### Computed mean nearest-neighbour distance, formation energy and density of selected crystals of four elements

We calculated the mean nearest-neighbour distance, formation energy and density of 12 crystals of four elements with PET-OMat-S, using UPET. The table shows the results. The mean atomic mass in the table is not a calculated result but follows directly from the formula.

```
crystal,structure,mean nearest-neighbour distance (Å),formation energy (eV/atom),mean atomic mass (u),density (g/cm³)
Hf2CrWN2,P4mm,2.169,-1.144,103,13.603
Ni6Ir2Si3Ge,Pm,2.335,-0.466,74,10.181
TiTaNb2Co8,R3m,2.489,-0.213,74,9.782
TiCo6Si3Sn3,P3m1,2.466,-0.225,65,7.720
CoNi2Cu3P3,Amm2,2.285,-0.269,51,7.195
YSc2GaN4,P1,2.138,-1.366,38,5.149
Ti4AlCuSe8,F-43m,2.430,-0.990,65,5.012
NaGa2CuTe4,I-42m,2.680,-0.371,92,4.840
AlIn7Sb2P6,Pm,2.565,-0.190,79,4.678
ScInTeS2,Imm2,2.542,-0.931,70,3.474
Na3YMgSe4,P-43m,2.760,-1.135,55,3.129
K2Na4MnCl8,I4/mmm,2.782,-1.836,34,2.033
```

The mean nearest-neighbour distance and the density tend to move in opposite directions: a larger mean nearest-neighbour distance usually goes with a lower density. The tendency does not hold for Ni6Ir2Si3Ge and YSc2GaN4. Although the mean nearest-neighbour distance of Ni6Ir2Si3Ge is larger (2.335 Å against 2.138 Å), its density is higher (10.181 g/cm³ against 5.149 g/cm³). The mean nearest-neighbour distance of K2Na4MnCl8, 2.782 Å, is the largest value in the table, and that of YSc2GaN4, 2.138 Å, is the smallest.